**Crystals that contain cobalt: formation energy and net spin moment per atom**

The table below gives the formation energy and net spin moment per atom of 18 crystals that contain cobalt, calculated with PBE in VASP 6.6.1. The mean atomic mass requires no calculation, being determined by the formula.

```
crystal       structure  formation energy (eV/atom)  mean atomic mass (u)  net moment per atom (μB)
Co6Ge4B        P6_3/mmc                      -0.205                    60                      0.00
MnCo7            P4/mmm                       0.067                    58                      1.92
Fe7Co5NiPt         Amm2                      -0.027                    67                      2.10
Na4CoPd            Fmmm                       0.256                    43                      0.27
Sc2FeCoO6            R3                      -2.255                    30                      0.10
SrCoO2           P4/mmm                      -1.808                    45                      0.52
Co2NiRhP2         P-62m                      -0.464                    57                      0.13
V3Co2Ni2C7         Cmcm                       0.441                    34                      0.00
LaCo3Rh3Sn4       P-6m2                      -0.251                   100                      0.00
Cs4MnCoS4          I222                      -0.856                    77                      0.80
Co3Rh              R-3m                       0.071                    70                      1.44
CoRu7              Pmmm                       0.130                    96                      0.14
TiAlCoNi           P4mm                      -0.522                    48                      0.20
LaFe6Co6B6         R-3m                      -0.285                    47                      0.58
MnTl2CoI6         P-3m1                      -0.458                   128                      0.73
Sc2VCo2Si3         Cmcm                      -0.699                    43                      0.26
Ti6Co16Ge7        Fm-3m                      -0.379                    60                      0.00
V2CoNiSiGe   I2_12_12_1                      -0.367                    53                      0.14
```

There is no evident connection here between formation energy and mean atomic mass. Although their formation energies are almost equal, at -0.464 eV/atom and -0.458 eV/atom, Co2NiRhP2 and MnTl2CoI6 differ clearly in mean atomic mass: 57 u against 128 u. The formation energy ranges from -2.255 eV/atom for Sc2FeCoO6 to 0.441 eV/atom for V3Co2Ni2C7.